Bulk modulus, shear modulus and Debye temperature of crystals of space group P-4m2 that contain antimony

Here we look at 14 crystals of space group P-4m2 that contain antimony. For each one, the bulk modulus, shear modulus and Debye temperature were computed with PBEsol, using VASP 6.6.1, and the results are collected in the table.

```
crystal      bulk modulus (GPa)  shear modulus (GPa)  elastic Debye temperature (K)
Nb2FeRuSb2               184.30                77.43                            373
NbVFe2Sb2                180.12                70.16                            379
Sc2PdPtSb2               118.12                55.05                            309
YScPt2Sb2                117.34                56.33                            287
LuYPt2Sb2                113.31                53.88                            261
Sc2NiPdSb2               112.91                59.85                            358
Mg2NiAgSb2                77.78                38.47                            302
Mg2AgAuSb2                72.88                23.85                            214
Al2Ga2SbAs3               64.97                37.16                            324
Li2Zn2SbP                 56.41                38.69                            366
AlGa3Sb4                  52.70                30.66                            262
Ga3InSb4                  49.03                25.84                            229
Al2GaIn3Sb6               48.03                24.48                            227
In3AgSb2Te2               43.47                16.91                            176
```

There is a tendency here, though not a strict law. A higher Debye temperature generally goes with a higher shear modulus. Al2Ga2SbAs3 and YScPt2Sb2 run against this tendency. Al2Ga2SbAs3 has the higher Debye temperature of the two (324 K and 287 K), while its shear modulus is lower (37.16 GPa and 56.33 GPa).

Mg2NiAgSb2 and LuYPt2Sb2 break the trend as well: Mg2NiAgSb2 has the higher Debye temperature (302 K against 261 K), yet its shear modulus of 38.47 GPa is lower than the 53.88 GPa of LuYPt2Sb2. Start by finding the ends of the range. NbVFe2Sb2 has the highest Debye temperature in the table, 379 K, and In3AgSb2Te2 has the lowest Debye temperature, 176 K. For Nb2FeRuSb2, the Debye temperature is 373 K and the shear modulus is 77.43 GPa. For Li2Zn2SbP, the Debye temperature is 366 K, close to that of Nb2FeRuSb2, but the shear modulus is 38.69 GPa.